### Calculated volume per atom and net spin moment per atom of crystals of four elements

This memo covers 8 crystals of four elements. Their volume per atom and net spin moment per atom were calculated with VASP using PBE, and the results are tabulated below.

```
crystal,structure,volume per atom (Å³),net moment per atom (μB)
MnFeCoNi,P2/m,11.05,1.4
Ca2NbMnO6,P4/mmm,12.16,0.4
SrYCo14Ni3,R3m,12.89,1.2
Mn2HgIr4Ge,R-3m,15.03,1.0
Mg2Mn2AsP,Pnma,15.45,0.0
Hf2TiMoSi2,P2_1/m,16.94,0.1
LaY3Mn4Si4,P4mm,19.12,0.0
Y3CdFeAu4,R-3,21.72,0.3
```

There is a general tendency for the volume per atom to be smaller where the net spin moment per atom is larger. Compare Y3CdFeAu4 with Mg2Mn2AsP: net spin moment per atom 0.3 μB against 0.0 μB, volume per atom 21.72 Å³ against 15.45 Å³. Here the larger net spin moment per atom comes with a larger volume per atom, contrary to the tendency. At the top of the range for volume per atom is Y3CdFeAu4, with 21.72 Å³. At the bottom is MnFeCoNi, with 11.05 Å³. Splitting the table, the 3 crystals that contain yttrium give a mean volume per atom of 17.91 Å³ and the others 14.13 Å³. Volumes from PBE tend to be a little above measured values, so the densities come out slightly low.